Calculations with PET-OMat-S in UPET have given us the density, mean nearest-neighbour distance, maximum zone-centre phonon frequency without LO shift and lattice parameter c of 6 crystals of space group P-42m that contain antimony, which are set out in the table below.

```json
[
  {"crystal": "B4SbAs2P", "density (g/cm³)": 4.97, "mean nearest-neighbour distance (Å)": 2.066, "max. phonon at Γ, no LO shift (cm⁻¹)": 752.85, "c (Å)": 4.87},
  {"crystal": "Al4SbAs2P", "density (g/cm³)": 3.49, "mean nearest-neighbour distance (Å)": 2.474, "max. phonon at Γ, no LO shift (cm⁻¹)": 380.07, "c (Å)": 5.80},
  {"crystal": "In4SbAs2P", "density (g/cm³)": 5.19, "mean nearest-neighbour distance (Å)": 2.668, "max. phonon at Γ, no LO shift (cm⁻¹)": 267.48, "c (Å)": 6.24},
  {"crystal": "Mg2CdCu3Sb4", "density (g/cm³)": 5.54, "mean nearest-neighbour distance (Å)": 2.701, "max. phonon at Γ, no LO shift (cm⁻¹)": 219.69, "c (Å)": 6.43},
  {"crystal": "MgZn5Sb4", "density (g/cm³)": 5.21, "mean nearest-neighbour distance (Å)": 2.762, "max. phonon at Γ, no LO shift (cm⁻¹)": 216.74, "c (Å)": 6.25},
  {"crystal": "Mg3Cd3Sb4", "density (g/cm³)": 4.78, "mean nearest-neighbour distance (Å)": 2.917, "max. phonon at Γ, no LO shift (cm⁻¹)": 230.49, "c (Å)": 6.62}
]
```

The highest density in the table belongs to Mg2CdCu3Sb4 (5.54 g/cm³), and the lowest to Al4SbAs2P (3.49 g/cm³). The table suggests that a higher maximum zone-centre phonon frequency without LO shift goes, more often than not, with a lower density. This tendency does not hold everywhere. B4SbAs2P has a higher maximum zone-centre phonon frequency without LO shift than Al4SbAs2P (752.85 cm⁻¹ against 380.07 cm⁻¹), yet its density of 4.97 g/cm³ is higher than the 3.49 g/cm³ of Al4SbAs2P. On average, the density is 4.55 g/cm³ among the 3 crystals that contain phosphorus, compared with 5.18 g/cm³ among the rest of the table.